**Point defects in crystals that contain tin: defect formation energy, maximum shift of a host atom, density of states near the Fermi level and outward shift of the neighbours**

Here we give the defect formation energy, maximum shift of a host atom, density of states near the Fermi level and outward shift of the neighbours of 9 point defects in crystals that contain tin. The values come from PBEsol calculations in the unnamed plane-wave code.

| crystal | crystal structure | defect | defect formation energy (eV) | max. shift of a host atom (Å) | DOS within 0.4 eV of the Fermi level (states/eV per atom) | mean outward shift of neighbours (Å) |
|---|---|---|---|---|---|---|
| Si8Ge5Sn | R3m | Ge-on-Si antisite (site 1 of 8), cell of 42 atoms | −0.030 | 0.0 | 0.108 | 0.04 |
| LaSn3 | Cu3Au type | Sn vacancy, cell of 31 atoms | 0.043 | 0.1 | 0.542 | −0.04 |
| Ni3Sn | Pmmn | Ni vacancy (site 1 of 2), cell of 31 atoms | 0.560 | 0.1 | 0.805 | −0.02 |
| In2Ag9Sn | Cmmm | Ag vacancy (site 2 of 4), cell of 23 atoms | 0.633 | 0.1 | 0.319 | −0.04 |
| SiGeSn2 | P3m1 | Sn vacancy (next to 1 Ge and 3 Sn), cell of 31 atoms | 0.645 | 0.6 | 0.271 | −0.61 |
| Cu2AuSn3 | C2/m | Cu-on-Sn antisite (next to 2 Au and 4 Cu), cell of 24 atoms | 1.207 | 0.2 | 0.345 | −0.10 |
| Ni4CuAuSn2 | R-3m | Ni-on-Sn antisite, cell of 32 atoms | 1.305 | 0.3 | 0.690 | −0.06 |
| Cu6SnO8 | Fm-3m | Cu vacancy, cell of 29 atoms | 1.415 | 0.2 | 0.428 | 0.18 |
| Si2GeSn | P-6m2 | Sn vacancy, cell of 31 atoms | 1.494 | 0.7 | 0.231 | −0.59 |

The defect formation energy ranges from −0.030 eV for the Ge-on-Si antisite in Si8Ge5Sn to 1.494 eV for the Sn vacancy in Si2GeSn. The table shows a trend. When the maximum shift of a host atom is larger, the defect formation energy is mostly higher too. Compare the Sn vacancy in SiGeSn2 and the Cu vacancy in Cu6SnO8: maximum shift of a host atom 0.6 Å and 0.2 Å, defect formation energy 0.645 eV and 1.415 eV. Here the crystal with the larger maximum shift of a host atom has the lower defect formation energy, against the trend.

These are neutral defects. The energies are given for atoms exchanged with the pure elements.